Exercise: elastic constant C13, elastic constant C33 and formation energy for a set of crystals that contain zinc

We calculated the elastic constant C13, elastic constant C33 and formation energy for 8 crystals that contain zinc with PET-OMAD-S+D3(BJ) in UPET. The results are given in the table.

| crystal | structure | C13 (GPa) | C33 (GPa) | formation energy (eV/atom) |
|---|---|---|---|---|
| Zn4CdS5 | R3m | 49 | 144 | -0.81 |
| Zn5Te3Se2 | I-4m2 | 48 | 78 | -0.41 |
| Zn5TeS4 | R3m | 44 | 134 | -0.72 |
| MgZnSe2 | P3m1 | 39 | 97 | -0.87 |
| Zn5CdTe3Se3 | P3m1 | 36 | 112 | -0.40 |
| MgZn5Te3Se3 | P3m1 | 34 | 107 | -0.48 |
| Zn2NCl | R3m | 21 | 65 | -0.34 |
| Zn2PCl | P3m1 | 15 | 57 | -0.37 |

When the crystals were compared by elastic constant C13 and by formation energy, a higher elastic constant C13 was mostly matched by a lower formation energy. For Zn5Te3Se2 compared with MgZnSe2, the tendency was reversed. The elastic constant C13 was 48 GPa against 39 GPa, while the formation energy was -0.41 eV/atom against -0.87 eV/atom, so Zn5Te3Se2 had the higher elastic constant C13 and still the higher formation energy. Reading down the column, we found the highest formation energy for Zn2NCl (-0.34 eV/atom) and the lowest formation energy for MgZnSe2 (-0.87 eV/atom).